## Minimum optical phonon frequency and shear modulus in crystals of space group Imm2

Calculations with r2SCAN in the unnamed code give the minimum optical phonon frequency and shear modulus shown here. The set holds 9 crystals of space group Imm2.

\begin{tabular}{lrr}
\hline
crystal & min. optical phonon at Γ (cm⁻¹) & shear modulus (GPa) \\
\hline
TaNbP2 & 159.4 & 113 \\
VMoN2 & 262.2 & 239 \\
Cu2GeTe3 & 48.7 & 25 \\
ScGa2N3 & 170.3 & 69 \\
AlGaInP3 & 79.4 & 46 \\
GaIn2Sb3 & 43.4 & 25 \\
VWN2 & 235.7 & 247 \\
Sr2Ca2As2O & 70.1 & 36 \\
Sr2Ca2Sb2O & 65.4 & 30 \\
\hline
\end{tabular}

There is a tendency here. Crystals with a higher shear modulus mostly show a higher minimum optical phonon frequency too. One exception is TaNbP2 compared with ScGa2N3. The shear modulus of TaNbP2 is higher (113 GPa against 69 GPa). Its minimum optical phonon frequency, 159.4 cm⁻¹, is still lower than the 170.3 cm⁻¹ of ScGa2N3.